### Summary of surface energy, net spin moment per atom and work function in films with (11-20) faces that contain palladium

The table lists the surface energy, net spin moment per atom and work function of 10 films with (11-20) faces that contain palladium, calculated with PBEsol in VASP.

```
crystal,crystal structure,film,surface energy (J/m²),net moment per atom (μB),work function (eV)
FePd(11-20),R-3m,5.3 Å,2.0,1.645,4.53
Co2NiPd(11-20),R-3m,3.8 Å,2.4,1.168,4.60
CoPd(11-20),R-3m,7.9 Å,2.1,1.100,4.66
CoNiPd(11-20),P3m1,3.9 Å,2.2,1.025,4.69
MnPdTe2(11-20),P-3m1,4.1 Å,0.4,0.773,4.57
Ni4PdPt2(11-20),R3m,4.0 Å,2.3,0.656,4.94
Ni2Pd(11-20),CdI2 type,3.9 Å,2.2,0.638,4.72
NiPd(11-20),R-3m,5.3 Å,2.1,0.567,4.80
CoPdO2(11-20),R-3m,5.6 Å,1.7,0.212,4.81
FePdSi4(11-20),R-3m,3.8 Å,1.6,0.135,4.77
```

- In this set, the net spin moment per atom is largest for FePd(11-20) (1.645 μB) and smallest for FePdSi4(11-20) (0.135 μB).
- Broadly, a larger work function goes with a smaller net spin moment per atom in this set.
- Compare Ni4PdPt2(11-20) and FePdSi4(11-20): Ni4PdPt2(11-20) has the larger work function, 4.94 eV against 4.77 eV, yet its net spin moment per atom of 0.656 μB is larger than the 0.135 μB found for FePdSi4(11-20).